### Computed mean nearest-neighbour distance, formation energy and band gap for crystals that contain oxygen

The table collects the calculated mean nearest-neighbour distance, formation energy and band gap of 17 crystals that contain oxygen, obtained with BEEF-vdW as implemented in VASP.

| crystal | mean nearest-neighbour distance (Å) | formation energy (eV/atom) | band gap (eV) |
|---|---|---|---|
| TaAl2N3O (Immm) | 1.8661 | −0.4441 | 0.0 |
| BaNaTa2O6 (P4/mmm) | 2.1984 | −2.8225 | 0.0 |
| P2SeO2 (I4/mmm) | 2.2198 | −0.1438 | 0.0 |
| NbPb2O4 (I4/mmm) | 2.1736 | −1.7523 | 0.0 |
| BaNaNb2O6 (P4/mmm) | 2.1977 | −2.7541 | 0.0 |
| As2SeO2 (I4/mmm) | 2.3279 | −0.4589 | 0.0 |
| RuWO4 (Cmmm) | 1.9799 | −1.5154 | 0.0 |
| SrGeO3 (cubic perovskite) | 2.0935 | −2.2315 | 0.0 |
| Sr2SiGeO6 (Pmma) | 2.0202 | −2.4836 | 0.6 |
| TaVO5 (P-1) | 1.8046 | −2.5348 | 1.7 |
| Y2CuAgO4 (P-6m2) | 2.0578 | −2.4335 | 2.0 |
| TiO2 (I4_1/amd) | 1.9541 | −3.0863 | 2.1 |
| YAgO2 (P6_3/mmc) | 2.1508 | −2.3805 | 2.5 |
| Ta2O5 (C2/c) | 1.9019 | −2.8709 | 3.2 |
| Ca2ScTaO6 (Fm-3m) | 2.1667 | −3.1674 | 3.2 |
| La2Si2O7 (C2/m) | 1.7854 | −3.2628 | 4.5 |
| Al2O3 (R-3c) | 1.8733 | −3.0769 | 6.0 |

An inverse relation between formation energy and band gap is seen: the crystals with a higher formation energy mostly show a smaller band gap. Counter to the trend, YAgO2 shows a band gap of 2.5 eV, which is larger than the 0.0 eV found for BaNaTa2O6, even though YAgO2 has the higher formation energy (−2.3805 eV/atom against −2.8225 eV/atom).

Likewise, the formation energy of Y2CuAgO4 is higher than that of BaNaNb2O6 (−2.4335 eV/atom compared with −2.7541 eV/atom), whereas its band gap is larger (2.0 eV against 0.0 eV). The band gap of TiO2 is 2.1 eV, that of Al2O3 is 6.0 eV, although their formation energies are close, at −3.0863 eV/atom and −3.0769 eV/atom.